The density of states near the Fermi level, substitution energy and distance to the site's neighbours of point defects in crystals that contain molybdenum

For each of 17 point defects in crystals that contain molybdenum, the table gives the density of states near the Fermi level, substitution energy and distance to the site's neighbours, computed with PBEsol using the VASP code.

| crystal | crystal structure | defect | DOS within 0.4 eV of the Fermi level (states/eV per atom) | substitution energy (eV) | mean distance to neighbours (Å) |
|---|---|---|---|---|---|
| Ta2WMo2C5 | P3m1 | Bi-doped, cell of 40 atoms | 0.4 | 7.25 | 2.4148 |
| LiMoC2 | R-3m | Bi-doped, cell of 28 atoms | 0.5 | 6.74 | 2.3520 |
| TiMoN2 | P-3m1 | P-doped, cell of 36 atoms | 0.4 | 3.14 | 2.2837 |
| PtIrMo6 | Pm-3 | Ag-doped, cell of 32 atoms | 1.0 | 1.93 | 2.7799 |
| TiMoP2 | Imm2 | Cl-doped, cell of 36 atoms | 0.3 | 1.86 | 2.4976 |
| TiMoN | P3m1 | C-doped, cell of 27 atoms | 0.4 | 1.21 | 2.0875 |
| ZrMoN2 | P-6m2 | C-doped, cell of 36 atoms | 0.5 | 0.98 | 2.2593 |
| MoSiC2 | P-4m2 | Sb-doped, cell of 32 atoms | 0.6 | 0.82 | 2.1722 |
| TiMoCN | P3m1 | B-doped, cell of 32 atoms | 0.5 | 0.77 | 2.2124 |
| WMoSi3Ge | P4mm | Ga-doped, cell of 24 atoms | 0.2 | 0.52 | 2.6716 |
| TaMoN2 | P-3m1 | W-doped, cell of 36 atoms | 0.4 | 0.39 | 2.1694 |
| Co2Mo | cubic Laves | Pt-doped, cell of 24 atoms | 1.6 | 0.17 | 2.4033 |
| Ru6WMo | P-6m2 | Ni-doped, cell of 24 atoms | 0.9 | −0.09 | 2.6762 |
| TiAl6Mo | P4/mmm | Si-doped, cell of 32 atoms | 0.4 | −0.18 | 2.7522 |
| TaCo6Mo | P4/mmm | Ti-doped, cell of 32 atoms | 1.0 | −0.32 | 2.5145 |
| W4MoN5 | P-6m2 | B-doped, cell of 40 atoms | 0.5 | −1.10 | 2.1921 |
| Ti2MoCN2 | P-6m2 | O-doped, cell of 24 atoms | 0.6 | −1.16 | 2.2032 |

Of all the crystals here, Ag-doped PtIrMo6 has the largest distance to the site's neighbours, at 2.7799 Å, and C-doped TiMoN the smallest distance to the site's neighbours, at 2.0875 Å. As far as this table goes, the density of states near the Fermi level and the distance to the site's neighbours seem to be unrelated. Those 7 crystals that contain nitrogen come out at 2.2011 Å for the mean distance to the site's neighbours, and the remaining crystals at 2.5234 Å. The defects here are neutral, and their energies refer to atoms exchanged with the pure elements.